## Table of effective hole mass and volume per atom, crystals that contain bromine

The following table contains the effective hole mass and volume per atom of 12 crystals that contain bromine. All values are calculated, using LDA in the unnamed code.

```
crystal,hole mass (mₑ),volume per atom (Å³)
Cs2Pb2IBr2Cl3 (Pmm2),0.198,37.21
CsPbBr2Cl (P4/mmm),0.119,36.99
CsPbBrCl2 (P4/mmm),0.132,35.39
Cs2TiI4BrCl (Cm),0.516,35.19
Cs2CdPbBr6 (Pmm2),0.213,34.88
Cs2ZnPbBr6 (Pmm2),0.239,33.64
La2I3Br3 (Amm2),0.670,32.11
Cs2TiI2BrCl3 (Cm),0.504,31.76
Rb2TeBr3Cl3 (Fmm2),1.121,29.24
Cs2TiIBrCl4 (I4mm),0.746,29.24
Rb2TeBrCl5 (I4mm),1.315,27.68
Cs2TiBrCl5 (I4mm),0.993,27.28
```

The volume per atom ranges from 27.28 Å³ for Cs2TiBrCl5 to 37.21 Å³ for Cs2Pb2IBr2Cl3. In most cases, a crystal with a larger volume per atom has a smaller effective hole mass. Cs2TiI4BrCl and Cs2ZnPbBr6 run against this tendency. Cs2TiI4BrCl has the larger volume per atom of the two (35.19 Å³ against 33.64 Å³), yet its effective hole mass is larger (0.516 mₑ against 0.239 mₑ). Taking the 5 crystals that contain lead as a group gives a mean volume per atom of 35.62 Å³, compared with 30.36 Å³ for the rest of the table.